Calculated values of the surface energy and mean nearest-neighbour distance for 10 films that contain sodium are summarized below. The calculations used PET-OMat-S as implemented in UPET.

```
crystal,crystal structure,film,surface energy (J/m²),mean nearest-neighbour distance (Å)
NaC(110),I4_1/acd,12.0 Å,0.44,1.912
NaCoO2(11-20),P6_3/mmc,5.9 Å,1.02,1.969
NaSbO3(100),Pnma,5.5 Å,0.89,2.021
Na2FeCoF6(110),C2/m,8.9 Å,0.62,2.055
Na4SnS4(001),P-42_1c,3.5 Å,0.30,2.591
NaBiS2(11-20),R-3m,4.1 Å,0.24,2.595
NaYbS2(11-20),R-3m,7.7 Å,0.76,2.632
Na2InCuP2(001),P-4m2,14.2 Å,0.22,2.738
Na3Sb(10-10),P6_3/mmc,4.6 Å,0.41,2.884
NaI(110),rock salt,11.3 Å,0.18,3.170
```

As a rule, though not without exceptions, the crystals with the higher surface energies show the smaller mean nearest-neighbour distances. Compared with NaC(110), NaSbO3(100) has a higher surface energy (0.89 J/m² versus 0.44 J/m²) but a mean nearest-neighbour distance that is larger (2.021 Å versus 1.912 Å), contrary to the general tendency. Of all entries, NaCoO2(11-20) shows the highest surface energy and NaI(110) the lowest, at 1.02 J/m² and 0.18 J/m² respectively.